Calculated band gaps of crystals of space group R3c

Listed below are 7 crystals of space group R3c with their band gaps. These are calculated values, obtained with G0W0@PBEsol in VASP 6.6.1. The calculations used crystal structures that had previously been relaxed with PBEsol. The mean atomic mass in the table is not a result of the calculations. It follows directly from the formula.

```
crystal  band gap (eV)  mean atomic mass (u)
MgSiO3             8.2                  20.1
ScAlO3             7.3                  24.0
AlGaO3             6.2                  28.9
ScGaO3             5.6                  32.5
LiNbO3             5.1                  29.6
ScBiO3             4.0                  60.4
GaInO3             3.1                  46.5
```

Of the crystals in the table, MgSiO3 has the largest band gap, at 8.2 eV, and GaInO3 has the smallest band gap, at 3.1 eV. Crystals with a higher mean atomic mass tend, on the whole, to have a smaller band gap. For ScGaO3 and LiNbO3 the tendency is reversed. The mean atomic mass is 32.5 u for ScGaO3 and 29.6 u for LiNbO3, while the band gap is 5.6 eV and 5.1 eV, so that the band gap of ScGaO3 is larger despite its higher mean atomic mass.